For 6 films that contain tin, the electron affinity and band gap were calculated with PBEsol, using GPAW with local orbitals, and are listed below. The geometries had been relaxed with r2SCAN before the present calculations.

| crystal | crystal structure | film | electron affinity (eV) | band gap (eV) |
|---|---|---|---|---|
| Si2Ge2SnC(11-20) | P3m1 | 3.8 Å | 4.3 | 0.619 |
| Si2GeSnC2(11-20) | P3m1 | 3.5 Å | 4.1 | 0.904 |
| GeSn2Te2Se(11-20) | P3m1 | 4.3 Å | 3.7 | 0.934 |
| SnPbTe2(110) | P4/mmm | 12.7 Å | 3.5 | 0.751 |
| GeSn(10-10) | wurtzite | 3.7 Å, H-capped | 3.3 | 1.409 |
| SiGeSn2(11-20) | P3m1 | 6.3 Å, H-capped | 3.2 | 1.629 |

In the table, the band gap of SiGeSn2(11-20) (1.629 eV) is the largest, and that of Si2Ge2SnC(11-20) (0.619 eV) the smallest. Across the table, the band gap mostly decreases as the electron affinity increases. Compared with SnPbTe2(110), Si2GeSnC2(11-20) has a larger electron affinity (4.1 eV against 3.5 eV) but a band gap that is larger (0.904 eV against 0.751 eV). This pair runs against the tendency.